Below: formation energy and volume per atom for 18 crystals that contain zirconium, as calculated with r2SCAN+D3(BJ) in the unnamed code.

```
crystal              formation energy (eV/atom)  volume per atom (Å³)
Zr2TeSe2S (P3m1)                          -1.36                26.172
ZrTaSn2Se8 (P2/m)                         -0.80                25.694
Zr2Se3S (Cm)                              -1.65                24.888
ZrTiSe4 (C2/m)                            -1.42                23.735
Zr2HfSe2S4 (Cm)                           -1.78                23.598
Zr2SeS3 (Cm)                              -1.81                23.502
Zr2Hf3SeS9 (Cm)                           -1.85                22.836
ZrHf3S8 (P-3m1)                           -1.89                22.449
ZrHf4Ti3S16 (P-3m1)                       -1.75                21.230
ZrTiS4 (C2/m)                             -1.71                20.932
SrZrSO2 (P4/mmm)                          -3.02                17.632
Ba2ZrPdO6 (Fm-3m)                         -2.68                13.613
NaZr2HO5 (Cm)                             -2.87                12.729
Lu2Zr2O7 (Fd-3m)                          -3.75                12.670
ZrHfTiGeO8 (P2)                           -3.11                12.428
Zr2NbC3 (P-3m1)                           -0.98                12.272
ScZrTaO6 (P4_2nm)                         -3.56                12.098
Zr3SnO8 (Pm-3m)                           -3.19                10.897
```

At the top of the range for formation energy stood ZrTaSn2Se8 with -0.80 eV/atom, and at the bottom stood Lu2Zr2O7 with -3.75 eV/atom. Crystals with a larger volume per atom mostly had a higher formation energy as well. Zr2Hf3SeS9 and Zr2NbC3 were one exception. Although Zr2Hf3SeS9 had the larger volume per atom (22.836 Å³, against 12.272 Å³ for Zr2NbC3), its formation energy of -1.85 eV/atom was lower than the -0.98 eV/atom of Zr2NbC3. The volume per atom of Zr2NbC3 (12.272 Å³) was close to that of ScZrTaO6 (12.098 Å³). Their formation energy still differed clearly, at -0.98 eV/atom against -3.56 eV/atom. Mean formation energy: -3.17 eV/atom for the 7 crystals that contain oxygen, -1.55 eV/atom for the others.